For each of 15 films with (11-20) faces, the surface energy and band gap were calculated with PBEsol in VASP 6.6.1 and entered in the table below.

| crystal | crystal structure | film | surface energy (J/m²) | band gap (eV) |
|---|---|---|---|---|
| ScInCu(11-20) | P6_3/mmc | 9.0 Å | 1.46 | 0.0 |
| Cs2NaBr3(11-20) | P-3m1 | 7.1 Å | 0.16 | 3.7 |
| ZrTiVN3(11-20) | P3m1 | 6.1 Å | 2.55 | 0.0 |
| MgZnTe2(11-20) | R3m | 4.4 Å | 0.29 | 2.6 |
| ScB2(11-20) | P6/mmm | 9.4 Å | 3.27 | 0.0 |
| NaLi5P2(11-20) | P3m1 | 6.5 Å | 0.69 | 0.9 |
| Mg2ZnCdS4(11-20) | R-3m | 7.4 Å | 0.71 | 1.1 |
| Zn3Hg2SeS4(11-20) | R3m | 4.0 Å | 0.25 | 2.1 |
| ZnGaTlO4(11-20) | R3m | 6.8 Å | 0.88 | 0.6 |
| RbAsF6(11-20) | R-3 | 3.8 Å | 0.08 | 5.6 |
| ZnHgSeS(11-20) | P3m1 | 6.0 Å | 0.21 | 1.6 |
| ZnCd3Se4(11-20) | P3m1 | 10.5 Å | 0.28 | 1.5 |
| MgO(11-20) | wurtzite | 6.6 Å | 1.46 | 3.1 |
| Hf4CN3(11-20) | R-3m | 8.0 Å | 3.28 | 0.0 |
| MgZn2HgS4(11-20) | P3m1 | 3.9 Å | 0.34 | 2.4 |

Of the crystals in the table, Hf4CN3(11-20) has the highest surface energy, at 3.28 J/m², and RbAsF6(11-20) the lowest, at 0.08 J/m². On the whole, the band gap is smaller where the surface energy is higher. A departure from this is found for MgO(11-20) and ZnCd3Se4(11-20). Although the surface energy of MgO(11-20) is higher (1.46 J/m² versus 0.28 J/m²), its band gap is larger (3.1 eV versus 1.5 eV). Another exception is found for MgZnTe2(11-20) and ZnHgSeS(11-20). The surface energy of MgZnTe2(11-20) (0.29 J/m²) is higher than that of ZnHgSeS(11-20) (0.21 J/m²), whereas the band gap of MgZnTe2(11-20), at 2.6 eV, is larger than the 1.6 eV obtained for ZnHgSeS(11-20). For the 7 crystals that contain zinc, the mean surface energy comes to 0.42 J/m². The remaining crystals average 1.62 J/m².